Listed below are 15 films that contain oxygen, each with its minimum direct gap, electron affinity and ionisation energy as calculated with PBE in SIESTA. The structures used here had been relaxed beforehand with r2SCAN.

| crystal | crystal structure | film | minimum direct gap (eV) | electron affinity (eV) | ionisation energy (eV) |
|---|---|---|---|---|---|
| NaBrO3(001) | P2_13 | 10.0 Å | 4.5 | 2.1 | 6.5 |
| ZrHfO4(001) | P-42_1m | 6.4 Å | 4.0 | 2.1 | 6.0 |
| BaZrO3(100) | I4/mcm | 9.0 Å | 3.7 | 2.0 | 5.6 |
| ScAlO3(11-20) | R3c | 5.1 Å | 3.6 | 2.7 | 6.3 |
| LaY3O6(11-20) | P3m1 | 7.4 Å | 3.3 | 0.8 | 4.0 |
| MgO(110) | zinc blende | 21.2 Å | 3.2 | 2.2 | 5.2 |
| KNO3(11-20) | R3m | 11.0 Å | 2.9 | 2.9 | 5.8 |
| Ba2YNbO6(110) | Fm-3m | 12.0 Å | 2.8 | 2.1 | 4.9 |
| LaTaSiGeO8(100) | I-4m2 | 10.4 Å | 2.6 | 4.2 | 6.7 |
| HfSnO4(010) | P2_1/c | 7.2 Å | 2.4 | 5.2 | 7.5 |
| HfSiO4(010) | Cmmm | 6.6 Å | 2.1 | 5.1 | 7.2 |
| GeO2(110) | rutile | 6.3 Å | 1.9 | 5.9 | 7.9 |
| Ca2PbO4(010) | Pbam | 4.9 Å | 1.9 | 2.8 | 4.6 |
| MgZn3Cd2O6(10-10) | P31m | 15.3 Å | 1.1 | 4.5 | 5.6 |
| ZrGeO4(100) | Cmmm | 9.8 Å | 0.5 | 6.9 | 7.4 |

At the top of the range in ionisation energy stands GeO2(110) with 7.9 eV, while LaY3O6(11-20), with 4.0 eV, sits at the bottom. A higher ionisation energy is, for the most part, accompanied by a larger electron affinity. One exception is NaBrO3(001): its ionisation energy is higher than that of MgZn3Cd2O6(10-10) (6.5 eV against 5.6 eV), yet its electron affinity, 2.1 eV, is smaller than that of MgZn3Cd2O6(10-10), 4.5 eV. In the comparison of ZrHfO4(001) with Ca2PbO4(010), the tendency is also broken. Here ZrHfO4(001) shows the higher ionisation energy, 6.0 eV as opposed to 4.6 eV, but an electron affinity of 2.1 eV that is smaller than the 2.8 eV of Ca2PbO4(010).